# Computed shear modulus and basal-plane lattice thermal conductivity at 300 K of crystals of space group P-3m1

Calculations with PET-OMAD-S, run in UPET, gave the shear modulus and basal-plane lattice thermal conductivity at 300 K of 8 crystals of space group P-3m1, which are listed in the table.

| crystal | shear modulus (GPa) | basal-plane lattice thermal conductivity at 300 K (W/(m K)) |
|---|---|---|
| CaCd2P2 | 34.8 | 3.3 |
| Ca2MgTe3 | 27.0 | 4.1 |
| CaZn2As2 | 35.4 | 4.5 |
| Ca2MgSe3 | 33.5 | 6.1 |
| SrMg2As2 | 35.4 | 6.5 |
| SrZn2N2 | 82.3 | 8.5 |
| Ca2MgS3 | 40.7 | 10.1 |
| Sc2AlN3 | 148.1 | 21.1 |

The shear modulus and the basal-plane lattice thermal conductivity at 300 K mostly rose together: crystals with a higher shear modulus generally showed a higher basal-plane lattice thermal conductivity at 300 K. CaCd2P2 did not follow this tendency. Its shear modulus was higher than that of Ca2MgTe3 (34.8 GPa against 27.0 GPa), yet its basal-plane lattice thermal conductivity at 300 K was lower, at 3.3 W/(m K) against 4.1 W/(m K). The basal-plane lattice thermal conductivity at 300 K ranged from 3.3 W/(m K) for CaCd2P2 to 21.1 W/(m K) for Sc2AlN3, so these two crystals had the lowest and the highest basal-plane lattice thermal conductivity at 300 K in the set.